**Films with (111) faces: calculated electron affinity, ionisation energy and band gap**

The electron affinity, ionisation energy and band gap shown in the table for 8 films with (111) faces are not measured but computed, using HSE06 as implemented in VASP. Before these calculations, the crystal structures had been relaxed with a different method, namely PBE.

| crystal | crystal structure | film | electron affinity (eV) | ionisation energy (eV) | band gap (eV) |
|---|---|---|---|---|---|
| Sr3H2F4(111) | – | 10 Å, H at the surface | 1.05 | 6.40 | 5.4 |
| PbF2(111) | fluorite | 3.5 Å | 3.03 | 7.92 | 4.9 |
| Cs2TeCl6(111) | Fm-3m | 18.7 Å | 3.10 | 6.74 | 3.6 |
| Sr3H4Cl2(111) | – | 10 Å, Cl at the surface | 4.00 | 7.08 | 3.1 |
| Rb2SnBr6(111) | Fm-3m | 12.7 Å | 4.72 | 7.26 | 2.5 |
| Cu2O(111) | Pn-3m | 7.5 Å | 3.87 | 5.77 | 1.9 |
| Si(111) | diamond | 9.5 Å, H-capped | 3.41 | 5.23 | 1.8 |
| Ge(111) | diamond | 10.0 Å, H-capped | 3.86 | 4.87 | 1.0 |

Sr3H2F4(111) stands out with a band gap of 5.4 eV, the largest in the table, while the band gap of Ge(111), at 1.0 eV, is the smallest. Crystals with a higher ionisation energy tend to have a larger band gap as well, although this is a tendency rather than a strict rule. Rb2SnBr6(111) and Sr3H2F4(111) run against this tendency. Rb2SnBr6(111) has the higher ionisation energy (7.26 eV against 6.40 eV), while its band gap of 2.5 eV is smaller than the 5.4 eV of Sr3H2F4(111).